Table of longitudinal speed of sound, maximum zone-centre phonon frequency without LO shift and shear modulus, crystals that contain molybdenum

We calculated longitudinal speed of sound, maximum zone-centre phonon frequency without LO shift and shear modulus for 8 crystals that contain molybdenum. The runs used r2SCAN in the unnamed plane-wave code. Results are in the table.

```json
[
  {"crystal": "HfMoSi", "structure": "P3m1", "longitudinal speed of sound (km/s)": 4.7, "max. phonon at Γ, no LO shift (cm⁻¹)": 429, "shear modulus (GPa)": 42.22},
  {"crystal": "TaNbMo", "structure": "P3m1", "longitudinal speed of sound (km/s)": 4.9, "max. phonon at Γ, no LO shift (cm⁻¹)": 208, "shear modulus (GPa)": 59.01},
  {"crystal": "W5Mo3", "structure": "R32", "longitudinal speed of sound (km/s)": 5.5, "max. phonon at Γ, no LO shift (cm⁻¹)": 269, "shear modulus (GPa)": 126.12},
  {"crystal": "Nb2Mo", "structure": "P-3m1", "longitudinal speed of sound (km/s)": 5.5, "max. phonon at Γ, no LO shift (cm⁻¹)": 199, "shear modulus (GPa)": 54.61},
  {"crystal": "NiMo3", "structure": "Cu3Au type", "longitudinal speed of sound (km/s)": 6.0, "max. phonon at Γ, no LO shift (cm⁻¹)": 267, "shear modulus (GPa)": 77.57},
  {"crystal": "TiMo2", "structure": "I4/mmm", "longitudinal speed of sound (km/s)": 6.2, "max. phonon at Γ, no LO shift (cm⁻¹)": 274, "shear modulus (GPa)": 91.17},
  {"crystal": "CoRuMo2", "structure": "P4/mmm", "longitudinal speed of sound (km/s)": 6.5, "max. phonon at Γ, no LO shift (cm⁻¹)": 253, "shear modulus (GPa)": 123.61},
  {"crystal": "WMo2Si6", "structure": "C222", "longitudinal speed of sound (km/s)": 7.7, "max. phonon at Γ, no LO shift (cm⁻¹)": 423, "shear modulus (GPa)": 165.59}
]
```

The maximum zone-centre phonon frequency without LO shift of HfMoSi is the highest in the set (429 cm⁻¹). The maximum zone-centre phonon frequency without LO shift of Nb2Mo is the lowest (199 cm⁻¹). No clear link between the shear modulus and the maximum zone-centre phonon frequency without LO shift appears in these results.